The following table holds the maximum atomic spin moment, change in volume per atom and distance to the site's neighbours of 7 point defects in crystals that contain sulfur. All values come from calculations with PBE in Quantum ESPRESSO 7.5.

```
crystal     crystal structure                      defect  max. spin moment of an atom (μB)  change in volume (%)  mean distance to neighbours (Å)
MnZnS2                   P3m1                      25% Cu                              4.02                −3.684                             2.33
Cu2ZnSnS4                 I-4   V-doped, cell of 32 atoms                              1.08                −1.986                             2.28
VTl2CS                  P-6m2                      25% Pb                              0.89                −0.233                             2.97
CdS                       R3m                     14.3% N                              0.65                −5.064                             2.37
K2S              antifluorite  Bi-doped, cell of 24 atoms                              0.45                 5.522                             3.49
LiScS2                   R-3m  Sb-doped, cell of 28 atoms                              0.24                 2.850                             2.85
GaIn3Se2S2                 Pm  Cd-doped, cell of 32 atoms                              0.07                 1.802                             2.71
```

The table shows a tendency for the change in volume per atom to increase with the distance to the site's neighbours. CdS with 14.3% N departs from this tendency. Its distance to the site's neighbours is larger than that of V-doped Cu2ZnSnS4 (2.37 Å against 2.28 Å), but its change in volume per atom is smaller (−5.064 % against −1.986 %). The distance to the site's neighbours is largest for Bi-doped K2S, at 3.49 Å, and smallest for V-doped Cu2ZnSnS4, at 2.28 Å.